Using r2SCANh in VASP 6.6.1, we calculated the maximum gap near the Fermi level and maximum atomic spin moment of 6 point defects in crystals that contain germanium, which the table below summarizes. The crystal structures had been relaxed with r2SCAN before these calculations.

| crystal | crystal structure | defect | max. gap near the Fermi level (eV) | max. spin moment of an atom (μB) |
|---|---|---|---|---|
| GeTe | R3m | 12.5% Fe | 0.37 | 3.4 |
| Si3Ge3N8 | P3 | Ge vacancy (site 1 of 2), cell of 27 atoms | 2.08 | 0.7 |
| SiGe3Sn2N8 | R3m | Sn vacancy (6-fold site), cell of 27 atoms | 0.34 | 0.5 |
| Si2GeN4 | R3m | C-doped, cell of 28 atoms | 1.81 | 0.4 |
| ZnGeP2 | P-4m2 | Zn vacancy, cell of 31 atoms | 0.59 | 0.0 |
| Zn4GeSnO8 | F-43m | Sn-on-Zn antisite, cell of 28 atoms | 1.48 | 0.0 |

In this table, the maximum gap near the Fermi level and the maximum atomic spin moment vary largely independently of each other.